The table below collects the elastic constant C13, Young's modulus and elastic constant C33 for 9 crystals of two elements. Every value comes from a HISS calculation carried out in the unnamed code.

| crystal | structure | C13 (GPa) | Young's modulus (GPa) | C33 (GPa) |
|---|---|---|---|---|
| Lu2C | R-3m | 20.0 | 133.48 | 153.51 |
| Y2C | R-3m | 22.8 | 108.99 | 130.09 |
| MgS | wurtzite | 44.3 | 58.02 | 89.28 |
| ZnS | wurtzite | 46.8 | 97.05 | 156.86 |
| ScCu | CsCl type | 52.6 | 123.53 | 164.76 |
| ScCo | CsCl type | 72.4 | 249.87 | 269.09 |
| NbAu3 | P4/mmm | 148.8 | 133.40 | 213.29 |
| TaPd | P4/nmm | 182.2 | 257.41 | 304.32 |
| Pt3Re | I4/mmm | 262.1 | 424.86 | 502.29 |

The elastic constants C33 and elastic constants C13 in the table broadly rise together, so that a crystal with a higher elastic constant C33 usually also has a higher elastic constant C13. An example that runs the other way is Lu2C, whose elastic constant C33 of 153.51 GPa is higher than the 89.28 GPa of MgS, while its elastic constant C13, 20.0 GPa, is lower than the 44.3 GPa found for MgS. Among the crystals listed, the highest elastic constant C33 belongs to Pt3Re (502.29 GPa) and the lowest elastic constant C33 to MgS (89.28 GPa).